**Calculated formation energy, mean nearest-neighbour distance, minimum optical phonon frequency and maximum zone-centre phonon frequency without LO shift of crystals of space group Pm-3m**

The table below lists the formation energy, mean nearest-neighbour distance, minimum optical phonon frequency and maximum zone-centre phonon frequency without LO shift of 15 crystals of space group Pm-3m, calculated with PET-OMat-S in UPET 0.3.1.

| crystal | formation energy (eV/atom) | mean nearest-neighbour distance (Å) | min. optical phonon at Γ (cm⁻¹) | max. phonon at Γ, no LO shift (cm⁻¹) |
|---|---|---|---|---|
| YC6 | 1.9331 | 1.54 | -637.63 | 1518.62 |
| Ti3GaN4 | -1.2446 | 2.14 | 142.29 | 546.92 |
| Mg3InC | 0.1166 | 2.44 | 130.81 | 485.69 |
| Sr3PCl3 | -2.1625 | 3.03 | 60.61 | 216.47 |
| V4C3N | -0.6160 | 2.08 | 124.88 | 655.14 |
| TiCr3N4 | -0.7761 | 2.08 | 87.37 | 523.80 |
| La3AlB | -0.0212 | 2.86 | -46.52 | 179.58 |
| Cu3SbTe4 | 0.1937 | 2.88 | 40.63 | 203.97 |
| La4Se3S | -2.0233 | 3.03 | 60.80 | 201.16 |
| La3AlGe | -0.1058 | 3.10 | -66.96 | 200.83 |
| CeB6 | -0.5048 | 1.84 | 141.86 | 1292.73 |
| Pd4C | 0.2228 | 2.23 | -117.84 | 264.59 |
| Ni3NCl3 | 0.0567 | 2.30 | -194.53 | 315.54 |
| NbV3C4 | -0.4178 | 2.13 | 200.13 | 719.04 |
| Mn15Co | 0.0493 | 2.45 | -58.42 | 275.10 |

As a rule, though not without exceptions, a higher maximum zone-centre phonon frequency without LO shift goes together with a smaller mean nearest-neighbour distance in this table. This does not hold for Sr3PCl3 and La3AlB. Although the maximum zone-centre phonon frequency without LO shift of Sr3PCl3 is higher (216.47 cm⁻¹ compared with 179.58 cm⁻¹), its mean nearest-neighbour distance is larger (3.03 Å compared with 2.86 Å). Mg3InC and Pd4C form a further exception: Mg3InC has the higher maximum zone-centre phonon frequency without LO shift (485.69 cm⁻¹ against 264.59 cm⁻¹), yet its mean nearest-neighbour distance of 2.44 Å is larger than the 2.23 Å of Pd4C. At the upper end of the mean nearest-neighbour distance values is La3AlGe with 3.10 Å. At the lower end is YC6 with 1.54 Å. The negative frequencies in this table are imaginary frequencies written in the usual way, and they show that the structure is unstable in this particular form.